For 9 crystals of space group P3m1, the band gap, density and volume per atom below were calculated with LDA using GPAW.

<table>
<tr><th>crystal</th><th>band gap (eV)</th><th>density (g/cm³)</th><th>volume per atom (Å³)</th></tr>
<tr><td>Al5BSb6</td><td>0.00</td><td>4.6</td><td>26.5</td></tr>
<tr><td>ZnCdSe2</td><td>0.62</td><td>5.8</td><td>24.1</td></tr>
<tr><td>W2Te3Se</td><td>0.63</td><td>10.1</td><td>22.7</td></tr>
<tr><td>VSn4SeS9</td><td>0.00</td><td>4.8</td><td>20.8</td></tr>
<tr><td>Ge11C</td><td>0.00</td><td>5.5</td><td>20.6</td></tr>
<tr><td>Si3Ge</td><td>0.26</td><td>3.2</td><td>20.3</td></tr>
<tr><td>Si7Ge</td><td>0.24</td><td>2.8</td><td>20.0</td></tr>
<tr><td>SiSeS</td><td>0.50</td><td>4.1</td><td>19.0</td></tr>
<tr><td>AlIn5PN5</td><td>0.00</td><td>6.3</td><td>15.5</td></tr>
</table>

The 4 crystals that contain selenium have a mean band gap of 0.44 eV, the others one of 0.10 eV. The density and the band gap show no clear relation in this table.